Data set of electron affinity, band gap and ionisation energy for films with (11-20) faces

The table below contains 11 films with (11-20) faces. For each of them it gives the electron affinity, band gap and ionisation energy, which were calculated with RPBE using Quantum ESPRESSO. Structural relaxation was done beforehand with PBE, and the values here were calculated on those structures.

```
crystal,crystal structure,film,electron affinity (eV),band gap (eV),ionisation energy (eV)
HfSiC2(11-20),R3m,8.3 Å,2.857,0.774,3.631
Ge2SnTe3(11-20),–,"13 Å, Sn at the surface",3.754,0.239,3.993
Ge2PbTe3(11-20),–,"13 Å, Pb at the surface",3.485,0.557,4.042
CdGe2Te3(11-20),–,"13 Å, Cd at the surface",4.075,0.498,4.574
Si3C(11-20),P3m1,6.8 Å,4.421,0.223,4.644
GeTe(11-20),–,"13 Å, Ge at the surface",3.970,0.694,4.664
InBP2(11-20),R3m,7.4 Å,4.267,0.638,4.905
Mg2PCl(11-20),P3m1,11.9 Å,3.213,1.717,4.930
Al5As3P2(11-20),R3m,8.0 Å,4.150,1.282,5.432
CdHgS2(11-20),P3m1,8.4 Å,4.482,1.378,5.860
CdS(11-20),wurtzite,10.5 Å,4.151,1.827,5.978
```

- Looking at the band gap and the ionisation energy side by side, the two tend to rise together.
- Compare HfSiC2(11-20) with Si3C(11-20). Although HfSiC2(11-20) has the larger band gap (0.774 eV, against 0.223 eV for Si3C(11-20)), its ionisation energy of 3.631 eV is lower than the 4.644 eV of Si3C(11-20).
- CdS(11-20) has the highest ionisation energy in this set, 5.978 eV, while HfSiC2(11-20) has the lowest, 3.631 eV.